## Point defects in crystals that contain sodium, calculated change in volume per atom, maximum gap near the Fermi level and distance to the site's neighbours

Listed below are 9 point defects in crystals that contain sodium together with their change in volume per atom, maximum gap near the Fermi level and distance to the site's neighbours. All values were calculated with PBE using SIESTA.

<table>
<tr><th>crystal</th><th>crystal structure</th><th>defect</th><th>change in volume (%)</th><th>max. gap near the Fermi level (eV)</th><th>mean distance to neighbours (Å)</th></tr>
<tr><td>NaLiCl2O8</td><td>Amm2</td><td>Se-doped, cell of 24 atoms</td><td>4.4</td><td>3.5</td><td>1.710</td></tr>
<tr><td>NaYF4</td><td>R-3m</td><td>6.25% O</td><td>0.5</td><td>5.3</td><td>2.587</td></tr>
<tr><td>NaF</td><td>rock salt</td><td>Ba-doped, cell of 32 atoms</td><td>10.4</td><td>5.6</td><td>2.559</td></tr>
<tr><td>NaHF2</td><td>R-3m</td><td>Ca-doped, cell of 32 atoms</td><td>5.2</td><td>6.4</td><td>2.309</td></tr>
<tr><td>Na3ClO</td><td>Pm-3m</td><td>25% P</td><td>14.9</td><td>1.2</td><td>2.598</td></tr>
<tr><td>RbNaH2</td><td>P4/mmm</td><td>Sr-doped, cell of 32 atoms</td><td>-2.7</td><td>1.9</td><td>2.515</td></tr>
<tr><td>NaLaMg4Bi4</td><td>P2/m</td><td>6.25% Te</td><td>0.0</td><td>0.6</td><td>3.198</td></tr>
<tr><td>Na2Ag2TeSe</td><td>P4mm</td><td>Br-doped, cell of 24 atoms</td><td>3.4</td><td>0.3</td><td>3.239</td></tr>
<tr><td>NaLuS2</td><td>R-3m</td><td>Sr-doped, cell of 28 atoms</td><td>2.4</td><td>2.4</td><td>2.912</td></tr>
</table>

Maximum gap near the Fermi level and distance to the site's neighbours tend to run in opposite directions: where the maximum gap near the Fermi level is larger, the distance to the site's neighbours is mostly smaller. This does not hold for every pair. NaYF4 with 6.25% O has a larger maximum gap near the Fermi level than Sr-doped RbNaH2 (5.3 eV against 1.9 eV), but a larger distance to the site's neighbours (2.587 Å against 2.515 Å). Another exception is given by Ba-doped NaF and Se-doped NaLiCl2O8. The larger maximum gap near the Fermi level is found for Ba-doped NaF (5.6 eV against 3.5 eV), but its distance to the site's neighbours of 2.559 Å is larger than the 1.710 Å of Se-doped NaLiCl2O8. For Br-doped Na2Ag2TeSe, a distance to the site's neighbours of 3.239 Å is calculated, which is the largest in the table. The smallest distance to the site's neighbours is that of Se-doped NaLiCl2O8, 1.710 Å.